Below are volume per atom and density of 12 crystals of space group P4/mcc. None of the values is measured. They were computed in CP2K 2026.2 with PBE. The formula determines the mean atomic mass. No calculation was involved. PBE typically overestimates volumes a little. This makes densities slightly low.

```
crystal    volume per atom (Å³)  mean atomic mass (u)  density (g/cm³)
Mn4CoP                    10.99                  51.6              7.8
Sr2TiRuO6                 12.36                  42.0              5.6
Sr2TiIrO6                 12.42                  51.1              6.8
Sr2MgWO6                  13.03                  47.9              6.1
Sr2ZrTiO6                 13.36                  41.0              5.1
CoW4P                     14.08                 137.5             16.2
Nb4CoP                    15.82                  76.9              8.1
TaS4                      19.18                  61.8              5.4
TaSe4                     23.51                  99.4              7.0
TaTe4                     31.09                 138.3              7.4
NbTe4                     31.11                 120.7              6.4
SbTe4                     34.60                 126.4              6.1
```

- For volume per atom, SbTe4 leads with 34.60 Å³. Mn4CoP comes last with 10.99 Å³.
- Sorting by volume per atom roughly sorts by mean atomic mass too. The crystals with a larger volume per atom mostly show a higher mean atomic mass.
- Sr2ZrTiO6 goes against this trend. Its volume per atom is larger than that of Mn4CoP, 13.36 Å³ against 10.99 Å³. Yet its mean atomic mass is lower, 41.0 u against 51.6 u.
- One more case is TaSe4 against CoW4P. For volume per atom, TaSe4 has 23.51 Å³ and CoW4P has 14.08 Å³. For mean atomic mass, TaSe4 has 99.4 u and CoW4P has 137.5 u. TaSe4 thus combines the larger volume per atom with the lower mean atomic mass.